### Change in volume per atom and distance to the site's neighbours computed for point defects in crystals that contain nitrogen

The table below lists the change in volume per atom and distance to the site's neighbours of 8 point defects in crystals that contain nitrogen, all calculated with PET-OMAD-S in UPET.

| crystal | crystal structure | defect | change in volume (%) | mean distance to neighbours (Å) |
|---|---|---|---|---|
| TaN | P-62m | Zr-doped, cell of 36 atoms | 0.5 | 2.10 |
| WN | WC type | 3.7% B | 0.3 | 2.19 |
| Zr5C2N3 | R-3m | 20% Hf | -0.6 | 2.24 |
| Hf2InN | P6_3/mmc | Zr-doped, cell of 32 atoms | 0.2 | 2.28 |
| Zr2CN | R-3m | 25% B | 1.4 | 2.33 |
| HfMoCN | P3m1 | P-doped, cell of 36 atoms | 2.9 | 2.38 |
| Ta3Nb5N8 | Pm | 20% Pb | 5.9 | 2.42 |
| Sc5N4 | R-3m | 25% P | 11.6 | 2.53 |

Sc5N4 with 25% P stands out with the largest distance to the site's neighbours, 2.53 Å, whereas the smallest value, 2.10 Å, is found for Zr-doped TaN. On the whole, crystals with a larger distance to the site's neighbours also tend to have a larger change in volume per atom, although the trend is not without exceptions. Zr5C2N3 with 20% Hf and Zr-doped TaN go against this tendency: with a distance to the site's neighbours of 2.24 Å, Zr5C2N3 with 20% Hf exceeds Zr-doped TaN (2.10 Å) in this respect, yet its change in volume per atom, -0.6 %, is smaller than that of Zr-doped TaN, 0.5 %.